We calculated the volume per atom and density of 9 crystals of two elements with PBE+D3, using VASP. The results are shown in the table below. The mean atomic mass is not a result of the calculations. It follows directly from the chemical formula.

| crystal | mean atomic mass (u) | volume per atom (Å³) | density (g/cm³) |
|---|---|---|---|
| BN (R3m) | 12.41 | 9.19 | 2.2 |
| AlCl (rock salt) | 31.22 | 29.86 | 1.7 |
| CoO (WC type) | 37.47 | 9.25 | 6.7 |
| Nb2O5 (C2) | 37.97 | 11.40 | 5.5 |
| GaN (wurtzite) | 41.87 | 11.56 | 6.0 |
| GaAs (Amm2) | 72.32 | 31.68 | 3.8 |
| LaRu2 (cubic Laves) | 113.68 | 18.37 | 10.3 |
| HgSe (zinc blende) | 139.78 | 29.37 | 7.9 |
| PbTe (rock salt) | 167.40 | 34.55 | 8.0 |

There is a tendency in the table: where the density is higher, the mean atomic mass is usually higher as well. It is a tendency, not a strict law, so some crystals may not follow it. One exception is given by CoO and GaAs, with values of density of 6.7 g/cm³ and 3.8 g/cm³ and values of mean atomic mass of 37.47 u and 72.32 u. Here the crystal with the higher density, CoO, has the lower mean atomic mass. At first it may seem odd that GaAs is less dense than CoO while having heavier atoms. The explanation lies in the space each atom occupies: 31.68 Å³ in GaAs against 9.25 Å³ in CoO. Since density is mean atomic mass over volume per atom, this is enough to make GaAs the less dense crystal. The crystal with the highest density is LaRu2 (10.3 g/cm³), and the one with the lowest density is AlCl (1.7 g/cm³).